**Calculated maximum shift of a host atom, outward shift of the neighbours and maximum gap near the Fermi level for tin vacancies**

The maximum shift of a host atom, outward shift of the neighbours and maximum gap near the Fermi level of 8 tin vacancies are tabulated below. I obtained them from calculations with LDA, carried out in CP2K.

| crystal | crystal structure | defect | max. shift of a host atom (Å) | mean outward shift of neighbours (Å) | max. gap near the Fermi level (eV) |
|---|---|---|---|---|---|
| Sn2I3Br | P3m1 | Sn vacancy (next to 6 I), cell of 23 atoms | 0.164 | -0.105 | 1.6 |
| Ge3Sn3Te5S | P1 | Sn vacancy (next to 6 Te), cell of 23 atoms | 0.423 | -0.076 | 0.4 |
| TiSnS4 | P3m1 | Sn vacancy, cell of 23 atoms | 1.056 | -0.057 | 0.3 |
| ZrSnSe2S2 | P3m1 | Sn vacancy, cell of 23 atoms | 1.068 | -0.053 | 0.4 |
| SnS2 | P6_3mc | Sn vacancy, cell of 23 atoms | 1.070 | -0.024 | 0.7 |
| Sn2SeS3 | Imm2 | Sn vacancy (next to 4 S and 2 Se), cell of 23 atoms | 1.318 | 0.010 | 0.3 |
| Ge2SnTe2Se | P3m1 | Sn vacancy, cell of 23 atoms | 0.302 | 0.077 | 0.4 |
| SnO | – | Sn vacancy, sheet, cell of 35 atoms | 0.297 | 0.293 | 2.9 |

Within this table, the outward shift of the neighbours does not follow the maximum shift of a host atom in either direction.